**Results for crystals of space group R-3c: densities of states near the Fermi level**

Runs in CP2K with PBEsol gave the densities of states near the Fermi level of the 6 crystals of space group R-3c listed in the table. The calculations started from structures already relaxed with r2SCAN. The column for mean atomic mass came from the chemical formula alone, not from any calculation.

```
crystal  DOS within 0.2 eV of the Fermi level (states/eV per atom)  mean atomic mass (u)
Ti3N2                                                        0.433                    34
LiBiSe3                                                      0.621                    91
Zr3O2                                                        0.237                    61
Zr3N2                                                        0.451                    60
LuPO3                                                        0.609                    51
Hf3N2                                                        0.386                   113
```

No clear relation between the mean atomic mass and the density of states near the Fermi level was seen in this table.